# Table of density of states near the Fermi level and Fermi velocity for crystals that contain nitrogen

Calculations with SCAN in VASP supply the density of states near the Fermi level and Fermi velocity of the 14 crystals that contain nitrogen shown below. The crystal structures had previously been relaxed with PBE, and these calculations were made on the relaxed structures. The values of mean atomic mass are taken from the formula of each crystal and were not calculated.

```
crystal,structure,mean atomic mass (u),DOS within 0.2 eV of the Fermi level (states/eV per atom),mean Fermi velocity (×10⁵ m/s)
TiN,rock salt,31,0.413,7.252
B2SbN,R3m,39,0.181,4.337
ZrTiN2,P-3m1,42,0.382,3.876
ZrNbN2,P-6m2,53,0.383,4.238
ZrMoN2,P-6m2,54,0.433,2.646
ZrMoN2,P4/mmm,54,0.634,5.037
GeSnN2,R-3m,55,0.262,5.347
GaSbN2,P-4m2,55,0.321,4.122
ZrRuN2,P-3m1,55,0.515,2.114
AlInAsN,Pmm2,58,0.259,7.550
TaCrCN,Pmm2,65,0.186,3.296
VWN2,P-3m1,66,0.495,4.951
ZrWN2,P-3m1,76,0.264,3.896
TaWN2,P-6m2,98,0.409,5.509
```

The values of the density of states near the Fermi level and those of the Fermi velocity vary independently of one another, as far as this table shows. Of the crystals listed, 6 contain zirconium. Their mean Fermi velocity is 3.635 ×10⁵ m/s, compared with 5.295 ×10⁵ m/s for the others.